The following values of density and mean nearest-neighbour distance were obtained from PET-MAD-S 1.6 calculations in UPET for 8 crystals of space group Cm that contain tin. The mean atomic mass is given by the formula of each crystal and does not come from the calculations.

| crystal | mean atomic mass (u) | density (g/cm³) | mean nearest-neighbour distance (Å) |
|---|---|---|---|
| GeSn3C6 | 50.08 | 5.150 | 1.77 |
| Ge7SnC4 | 56.26 | 5.875 | 2.01 |
| MgSnBi2O6 | 65.70 | 7.888 | 2.03 |
| SnGeSiC | 57.86 | 5.251 | 2.08 |
| Si7Sn | 39.41 | 2.998 | 2.39 |
| Si3Ge4Sn | 61.69 | 4.432 | 2.43 |
| SiGe8Sn | 72.78 | 5.091 | 2.46 |
| Zn2Cd2SnTe5 | 111.23 | 5.467 | 2.73 |

The largest mean nearest-neighbour distance in the table belongs to Zn2Cd2SnTe5, at 2.73 Å, and the smallest to GeSn3C6, at 1.77 Å. In most cases, the crystals with a higher mean atomic mass are also those with a larger mean nearest-neighbour distance. One exception concerns Ge7SnC4 and Si7Sn. The mean atomic mass is higher for Ge7SnC4 (56.26 u) than for Si7Sn (39.41 u), while the mean nearest-neighbour distance of Ge7SnC4, at 2.01 Å, is smaller than that of Si7Sn, at 2.39 Å.